The 7 crystals of space group P-3m1 considered here were each calculated with PET-OMat-S, using UPET 0.3.1, and their formation energy, volume per atom and density are collected in the table.

```
crystal   formation energy (eV/atom)  volume per atom (Å³)  density (g/cm³)
IrRu                           -0.02                 14.15             17.2
CoPd                            0.03                 13.29             10.3
ZrRu5N6                         0.24                 10.15              9.3
HfTi2N3                        -1.77                 10.36              8.4
TiAl2Ru3                       -0.71                 13.94              8.0
V3MoC2                         -0.43                 11.36              6.6
GeSn2Se3                       -0.35                 26.04              5.8
```

The largest volume per atom in the table belongs to GeSn2Se3, with 26.04 Å³. At the other end of the range lies ZrRu5N6, with 10.15 Å³. The data do not indicate a systematic dependence of the volume per atom on the density. The density is the mean atomic mass divided by the volume per atom. With the mass in u and the volume in Å³, multiplying by 1.6605 gives the density in g/cm³.